For 16 oxygen interstitials, the maximum shift of a host atom, maximum gap near the Fermi level and defect formation energy given below were obtained from r2SCAN calculations carried out in the unnamed plane-wave code.

| crystal | crystal structure | defect | max. shift of a host atom (Å) | max. gap near the Fermi level (eV) | defect formation energy (eV) |
|---|---|---|---|---|---|
| Si6Ge3Sn | Imm2 | O interstitial, cell of 31 atoms | 0.4 | 0.348 | −3.1 |
| Sc4AlN5 | R-3m | O interstitial, cell of 41 atoms | 0.4 | 0.437 | 0.8 |
| NaZnAs | P4/nmm | O interstitial, cell of 25 atoms | 0.5 | 0.833 | −1.5 |
| ScInN2 | P4/mmm | O interstitial, cell of 33 atoms | 0.5 | 1.100 | 0.7 |
| KBa4Sb3O | I4/mcm | O interstitial, cell of 37 atoms | 0.3 | 1.337 | −2.3 |
| Zn2CdS3 | I-4m2 | O interstitial, cell of 31 atoms | 0.6 | 1.972 | 0.1 |
| Be4Se3S | P-43m | O interstitial, cell of 65 atoms | 0.7 | 2.722 | −0.3 |
| TiZnO3 | R-3 | O interstitial, cell of 41 atoms | 0.6 | 3.212 | 1.9 |
| HfTiO4 | Pmc2_1 | O interstitial, cell of 25 atoms | 0.8 | 3.268 | 0.7 |
| SiGe3O8 | C2 | O interstitial, cell of 25 atoms | 0.7 | 3.674 | 2.0 |
| MgZnSiO4 | Imma | O interstitial, cell of 29 atoms | 1.1 | 3.808 | 1.7 |
| YScTa2O8 | P2 | O interstitial, cell of 25 atoms | 0.9 | 4.245 | 1.3 |
| BaSc2Se4O12 | P-1 | O interstitial, cell of 39 atoms | 0.4 | 4.282 | 0.0 |
| ThNa2F6 | P-62m | O interstitial, cell of 28 atoms | 0.9 | 4.291 | 2.5 |
| Li2SiO3 | Cmc2_1 | O interstitial, cell of 49 atoms | 0.7 | 4.748 | 2.1 |
| BPO4 | I-4 | O interstitial, cell of 49 atoms | 0.7 | 5.640 | 2.9 |

A larger maximum gap near the Fermi level is, for most entries, accompanied by a higher defect formation energy. The O interstitial in Be4Se3S and the O interstitial in Sc4AlN5 run counter to this tendency. With 2.722 eV, the O interstitial in Be4Se3S has a larger maximum gap near the Fermi level than the O interstitial in Sc4AlN5 with 0.437 eV, but a lower defect formation energy: −0.3 eV compared with 0.8 eV. A further deviation concerns the O interstitial in BaSc2Se4O12. Its maximum gap near the Fermi level is larger than that of the O interstitial in TiZnO3 (4.282 eV against 3.212 eV), but its defect formation energy is nevertheless lower, at 0.0 eV compared with 1.9 eV for the O interstitial in TiZnO3. For the crystals that contain oxygen, 9 in number, the maximum gap near the Fermi level averages 3.802 eV. The others average 1.672 eV. Defect energies are for neutral defects, with atoms exchanged with the pure elements.